Here are the distance to the site's neighbours and change in volume per atom I got for 11 point defects in crystals that contain palladium. All values were calculated in the unnamed code with HSE06.

| crystal | crystal structure | defect | mean distance to neighbours (Å) | change in volume (%) |
|---|---|---|---|---|
| ScPd6Sb | P4/mmm | Ga-doped, cell of 32 atoms | 2.790 | -0.960 |
| TaPd3 | I4/mmm | Ag-doped, cell of 36 atoms | 2.799 | 0.423 |
| Pd2Si | P-62m | Ga-doped, cell of 27 atoms | 2.638 | 0.657 |
| CoPdO2 | R-3m | Cu-doped, cell of 28 atoms | 1.918 | -0.465 |
| Pd9Sn2Bi | P4/mmm | 12.5% Cd | 2.854 | -0.129 |
| NiCuPdSn | Pmmm | 12.5% Ag | 2.756 | 0.701 |
| Cu3Pd | Cu3Au type | 3.7% Au | 2.688 | 1.361 |
| In7Pd3 | Im-3m | Ni-doped, cell of 40 atoms | 2.732 | -0.800 |
| BaZnPdSb2 | P4/nmm | Pb-doped, cell of 30 atoms | 2.833 | 0.387 |
| CuPd | CsCl type | 12.5% Pt | 2.652 | 1.582 |
| PdTe | NiAs type | 4.17% Bi | 3.029 | 2.477 |

The distance to the site's neighbours did not follow the change in volume per atom in any clear way here. PdTe with 4.17% Bi had the largest distance to the site's neighbours in the table (3.029 Å), and Cu-doped CoPdO2 had the smallest distance to the site's neighbours (1.918 Å).